**Crystals that contain phosphorus: calculated formation energy and maximum zone-centre phonon frequency without LO shift**

Here we compare 16 crystals that contain phosphorus in terms of their formation energy and maximum zone-centre phonon frequency without LO shift. The values were computed with PET-OMat-S, using UPET.

<table>
<tr><th>crystal</th><th>formation energy (eV/atom)</th><th>max. phonon at Γ, no LO shift (cm⁻¹)</th></tr>
<tr><td>In2B3P2N3 (Cm)</td><td>-0.083</td><td>1016</td></tr>
<tr><td>GaSb2AsP2 (Imm2)</td><td>0.196</td><td>306</td></tr>
<tr><td>LiZnP (half-Heusler)</td><td>-0.568</td><td>361</td></tr>
<tr><td>Mn3CoNi2P3 (Amm2)</td><td>-0.598</td><td>402</td></tr>
<tr><td>CdP4 (P4_12_12)</td><td>-0.068</td><td>441</td></tr>
<tr><td>Cu3BiP (Pmm2)</td><td>0.134</td><td>363</td></tr>
<tr><td>TaNbP2 (Pc)</td><td>-0.956</td><td>395</td></tr>
<tr><td>BaCd2P2 (P-3m1)</td><td>-0.594</td><td>245</td></tr>
<tr><td>Sc2BeP2S (P-6m2)</td><td>-0.944</td><td>909</td></tr>
<tr><td>Cs3GaP2 (C2/c)</td><td>-0.397</td><td>462</td></tr>
<tr><td>NiAgPI (R3m)</td><td>0.076</td><td>349</td></tr>
<tr><td>In6AsP5 (Pmm2)</td><td>-0.229</td><td>320</td></tr>
<tr><td>B6Sb5P (P3m1)</td><td>0.330</td><td>724</td></tr>
<tr><td>SrVP2 (Cmce)</td><td>-0.683</td><td>430</td></tr>
<tr><td>SnPN3 (Amm2)</td><td>-0.037</td><td>1057</td></tr>
<tr><td>BAsPN (P3m1)</td><td>0.271</td><td>647</td></tr>
</table>

The formation energy spans a range from -0.956 eV/atom for TaNbP2 to 0.330 eV/atom for B6Sb5P. No clear connection between the maximum zone-centre phonon frequency without LO shift and the formation energy emerges from these data. LiZnP and Cu3BiP have almost equal maximum zone-centre phonon frequency without LO shift, 361 cm⁻¹ and 363 cm⁻¹, yet their formation energy is quite different: -0.568 eV/atom for the first and 0.134 eV/atom for the second.